Using the unnamed code with r2SCAN, I obtained the minimum optical phonon frequency, product of resistivity and mean free path, phonon-limited resistivity at 300 K and lattice parameter a of 9 crystals with the antifluorite structure, listed in the table below.

```
crystal  min. optical phonon at Γ (cm⁻¹)  resistivity × mean free path (×10⁻¹⁶ Ω m²)  resistivity from phonons at 300 K (μΩ cm)   a (Å)
In2Au                             114.41                                        11.1                                        7.9  6.5661
In2Pd                             128.40                                         9.2                                        5.9  6.3941
Ga2Au                             137.55                                        10.5                                       10.2  6.1015
In2Rh                             142.35                                         9.0                                        7.9  6.3208
Ir2Sb                             156.15                                        10.6                                        4.5  6.0201
Ga2Pt                             164.66                                         8.1                                       10.9  5.9345
Al2Au                             230.29                                        10.2                                        5.9  6.0110
Al2Pt                             237.70                                         8.2                                        6.9  5.9041
Co2P                              312.54                                         8.1                                        4.6  5.1059
```

The product of resistivity and mean free path increases monotonically along Al2Au 10.2 ×10⁻¹⁶ Ω m², Ga2Au 10.5 ×10⁻¹⁶ Ω m², In2Au 11.1 ×10⁻¹⁶ Ω m², where only one element changes down a group. In general, the product of resistivity and mean free path is larger where the lattice parameter a is larger, though not in every case. The tendency does not hold for In2Pd and Ir2Sb. The lattice parameter a of In2Pd is larger (6.3941 Å, against 6.0201 Å for Ir2Sb). Its product of resistivity and mean free path is smaller (9.2 ×10⁻¹⁶ Ω m², against 10.6 ×10⁻¹⁶ Ω m²). Likewise, In2Rh does not follow the trend when compared with Al2Au. With a lattice parameter a of 6.3208 Å, In2Rh exceeds the 6.0110 Å of Al2Au, while its product of resistivity and mean free path (9.0 ×10⁻¹⁶ Ω m²) is smaller than the 10.2 ×10⁻¹⁶ Ω m² found for Al2Au. Of the crystals in the table, 3 contain gold. Their mean product of resistivity and mean free path is 10.6 ×10⁻¹⁶ Ω m², while that of the others is 8.9 ×10⁻¹⁶ Ω m².